## Calculated outward shift of the neighbours, maximum shift of a host atom and defect formation energy for point defects in crystals that contain tellurium

The following data cover 9 point defects in crystals that contain tellurium. For each, the table gives the outward shift of the neighbours, maximum shift of a host atom and defect formation energy, calculated with PET-OMat-S in UPET 0.3.1.

```
crystal      crystal structure                                                       defect  mean outward shift of neighbours (Å)  max. shift of a host atom (Å)  defect formation energy (eV)
MnZn4Te5                    Cm            Mn-on-Te antisite (site 3 of 5), cell of 30 atoms                                 -0.11                            2.1                           4.1
Sc6GaTe2                 P-62m                  Sc vacancy (12-fold site), cell of 26 atoms                                 -0.11                            0.9                           1.4
GaTe                         –     Te-on-Ga antisite (site 2 of 3), sheet, cell of 36 atoms                                  0.32                            0.8                           1.1
ZnCdTe2                    R3m         Te vacancy (next to 3 Cd and 1 Zn), cell of 27 atoms                                 -0.37                            0.8                           2.1
Cu3TeS3Cl                  R3m                                 Te vacancy, cell of 31 atoms                                 -0.21                            0.5                           1.7
AlInTeC                    R3m                                  C vacancy, cell of 27 atoms                                 -0.50                            0.5                          -0.5
Bi3SbTe3Se3                  –  Te vacancy (next to 4 Bi and 2 Sb), sheet, cell of 19 atoms                                 -0.13                            0.3                           1.8
InBi2SbTe6                   –  Te vacancy (next to 1 Bi and 2 Sb), sheet, cell of 19 atoms                                  0.03                            0.2                           1.1
Ti4TeS3                  P-6m2                    S vacancy (site 1 of 2), cell of 31 atoms                                  0.03                            0.1                           4.0
```

Among these crystals the outward shift of the neighbours is largest for the Te-on-Ga antisite in GaTe and smallest for the C vacancy in AlInTeC, with values of 0.32 Å and -0.50 Å. Knowing the outward shift of the neighbours of a crystal here tells one little about its maximum shift of a host atom. Only neutral defects are included. Their energies are given for exchange of atoms with the pure elements.